What follows is a set of 13 films with (100) faces, with the band gap, ionisation energy and electron affinity of each worked out by calculation with HSE06 in VASP. The crystal structures had already been relaxed with PBEsol before these calculations were made.

<table>
<tr><th>crystal</th><th>crystal structure</th><th>film</th><th>band gap (eV)</th><th>ionisation energy (eV)</th><th>electron affinity (eV)</th></tr>
<tr><td>Al3As2P(100)</td><td>I-4m2</td><td>6.0 Å</td><td>0.9</td><td>5.9</td><td>5.0</td></tr>
<tr><td>GaIn4As4P(100)</td><td>I-4m2</td><td>6.3 Å</td><td>0.9</td><td>5.3</td><td>4.4</td></tr>
<tr><td>ZnHgSe2(100)</td><td>–</td><td>11 Å, Se at the surface</td><td>1.7</td><td>6.0</td><td>4.3</td></tr>
<tr><td>In3Sb2As(100)</td><td>I-4m2</td><td>4.5 Å</td><td>1.5</td><td>5.2</td><td>3.6</td></tr>
<tr><td>In3SbP2(100)</td><td>I-4m2</td><td>4.3 Å</td><td>1.8</td><td>5.1</td><td>3.3</td></tr>
<tr><td>Si2Ge3Sn(100)</td><td>I-4m2</td><td>8.1 Å, H-capped</td><td>1.5</td><td>4.8</td><td>3.2</td></tr>
<tr><td>Zn2SeS(100)</td><td>Pmn2_1</td><td>7.8 Å</td><td>3.6</td><td>6.7</td><td>3.1</td></tr>
<tr><td>BaBiBrO2(100)</td><td>I4mm</td><td>6.1 Å</td><td>2.5</td><td>5.5</td><td>3.0</td></tr>
<tr><td>HfTiO4(100)</td><td>Pmn2_1</td><td>7.8 Å</td><td>5.5</td><td>8.4</td><td>2.9</td></tr>
<tr><td>MgH2(100)</td><td>rutile</td><td>11.2 Å</td><td>4.3</td><td>6.8</td><td>2.4</td></tr>
<tr><td>LiGaO2(100)</td><td>Pna2_1</td><td>5.4 Å</td><td>5.0</td><td>7.1</td><td>2.1</td></tr>
<tr><td>Ca4P2O(100)</td><td>I4/mmm</td><td>4.5 Å</td><td>1.6</td><td>3.3</td><td>1.8</td></tr>
<tr><td>KHS(100)</td><td>P2_1/m</td><td>8.4 Å</td><td>4.0</td><td>5.2</td><td>1.2</td></tr>
</table>

No crystal in the table has an electron affinity above that of Al3As2P(100), which comes to 5.0 eV, and none falls below that of KHS(100), at 1.2 eV. The electron affinity and the band gap pull in opposite directions for most of these crystals, a larger electron affinity generally coming with a smaller band gap. The comparison of Zn2SeS(100) with Ca4P2O(100) goes against the trend. With 3.1 eV to 1.8 eV, Zn2SeS(100) has the larger electron affinity, but with 3.6 eV to 1.6 eV, its band gap is the larger of the two. A mean electron affinity of 4.3 eV for the 3 crystals that contain arsenic compares with 2.7 eV for all the others.